### A comparison of band gap and ionisation energy among films that contain zinc

For 9 films that contain zinc, the band gap and ionisation energy were calculated with TPSS using VASP 6.6.1, and the results are collected in the following table. The crystal structures used here had been relaxed beforehand with PBEsol.

```
crystal            crystal structure                     film  band gap (eV)  ionisation energy (eV)
Mg2ZnO3(10-10)                 P-3m1                   10.4 Å          0.185                   3.870
ZnCd2SeS2(100)                 I-4m2                    4.1 Å          2.164                   5.613
Mg3Zn2O5(110)                      –   7 Å, Zn at the surface          1.125                   5.620
Mg3ZnO4(110)                       –  12 Å, Zn at the surface          1.466                   5.667
MgZn3Se2S2(11-20)               P3m1                    9.8 Å          2.532                   5.869
Zn2SeS(11-20)                    R3m                    7.8 Å          2.433                   5.895
MgZn3SeS3(010)                    Cm                    7.8 Å          2.915                   6.192
InGaZnO4(11-20)                  R3m                    6.6 Å          1.771                   6.308
ZnCl2(100)                    Pna2_1                    9.6 Å          3.586                   7.170
```

The band gap ranges from 0.185 eV for Mg2ZnO3(10-10) to 3.586 eV for ZnCl2(100). Sorting the crystals by ionisation energy reveals a general tendency for the band gap to be larger where the ionisation energy is higher.

The trend does not hold for every pair. For InGaZnO4(11-20) the ionisation energy is 6.308 eV, higher than the 5.869 eV of MgZn3Se2S2(11-20), but the band gap of InGaZnO4(11-20) is 1.771 eV, which is smaller than the 2.532 eV found for MgZn3Se2S2(11-20). The same kind of departure appears for Mg3ZnO4(110) and ZnCd2SeS2(100). The ionisation energy is higher for Mg3ZnO4(110) than for ZnCd2SeS2(100) (5.667 eV and 5.613 eV), and yet the band gap of Mg3ZnO4(110) is smaller (1.466 eV, compared with 2.164 eV).